Point defects in crystals that contain lithium, with defect formation energy and maximum shift of a host atom

The table lists defect formation energy and maximum shift of a host atom for 13 point defects in crystals that contain lithium. All values were calculated with MACE-MPA-0 in MACE 0.3.16.

| crystal | crystal structure | defect | defect formation energy (eV) | max. shift of a host atom (Å) |
|---|---|---|---|---|
| BaLi4P2 | I4_1/amd | P interstitial, cell of 29 atoms | 0.4 | 2.336 |
| LiAg3O2 | Ibam | O interstitial, cell of 25 atoms | 0.7 | 0.323 |
| Li2Zn2GaSb | Pm | Sb-on-Zn antisite (site 5 of 6), cell of 36 atoms | 0.7 | 0.375 |
| Li2ZrN2 | P-3m1 | Li vacancy, cell of 44 atoms | 1.5 | 0.271 |
| Li3Au | Fm-3m | Au vacancy, cell of 31 atoms | 1.9 | 0.211 |
| Li3Be4AgP4 | I4mm | Be-on-P antisite (site 3 of 3), cell of 24 atoms | 2.0 | 0.552 |
| LiZnN | half-Heusler | N interstitial, cell of 49 atoms | 2.4 | 0.661 |
| LiAlCo4Se8 | F-43m | Se vacancy (next to 1 Al and 3 Co), cell of 27 atoms | 2.8 | 0.241 |
| LiTaO3 | R-3 | Li vacancy, cell of 39 atoms | 4.1 | 0.179 |
| Li5TaO5 | C2/m | Ta interstitial, cell of 34 atoms | 4.8 | 2.671 |
| Li2CO3 | C2/c | O vacancy (3-fold site), cell of 35 atoms | 5.1 | 0.220 |
| LiTi2SbS6 | R3 | Ti vacancy (site 1 of 2), cell of 29 atoms | 5.3 | 0.459 |
| LiGaSiO4 | C2/m | O vacancy (4-fold site), cell of 27 atoms | 5.8 | 0.297 |

No clear relation between the maximum shift of a host atom and the defect formation energy is seen in this table. The maximum shift of a host atom ranges from 0.179 Å for the Li vacancy in LiTaO3 to 2.671 Å for the Ta interstitial in Li5TaO5. Defect energies are for neutral defects, with atoms exchanged with the pure elements.